Films with (100) faces: surface energy, work function and density of states near the Fermi level

The surface energy, work function and density of states near the Fermi level of 11 films with (100) faces fill the table below. None of these numbers is measured. GPAW 26.7.0 computes them all with PBEsol.

```
crystal       crystal structure    film  surface energy (J/m²)  work function (eV)  DOS within 0.2 eV of the Fermi level (states/eV per atom)
CuSe2(100)                 Pnnm   9.9 Å                    0.5                 5.0                                                      0.583
PtRu3(100)                 Imm2   6.8 Å                    3.3                 4.9                                                      1.332
AlBP2(100)                 C2/m   5.9 Å                    0.7                 4.9                                                      0.233
CoPdGe2(100)               P2_1   4.8 Å                    1.0                 4.7                                                      0.809
WMoSi4(100)                C2/m  15.6 Å                    2.7                 4.5                                                      0.303
FeCo3(100)                 P2/m   8.4 Å                    2.9                 4.5                                                      1.116
ScAu2(100)               I4/mmm   3.5 Å                    1.7                 4.4                                                      0.808
NbAl3(100)               I4/mmm   3.8 Å                    2.2                 4.2                                                      0.986
TaW(100)                   C2/m  11.2 Å                    3.8                 4.2                                                      0.956
TaNb(100)                  Cmmm   6.5 Å                    2.9                 3.8                                                      1.444
CsMnP(100)               P4/nmm   9.5 Å                    0.6                 2.2                                                      0.656
```

- The surface energy ranges from 0.5 J/m² for CuSe2(100) up to 3.8 J/m² for TaW(100).
- Crystals with a higher surface energy mostly have a higher density of states near the Fermi level as well.
- The trend does not hold for WMoSi4(100) and CoPdGe2(100). The surface energy of WMoSi4(100) (2.7 J/m²) exceeds that of CoPdGe2(100) (1.0 J/m²), while the density of states near the Fermi level of WMoSi4(100) (0.303 states/eV per atom) is lower than the 0.809 states/eV per atom of CoPdGe2(100).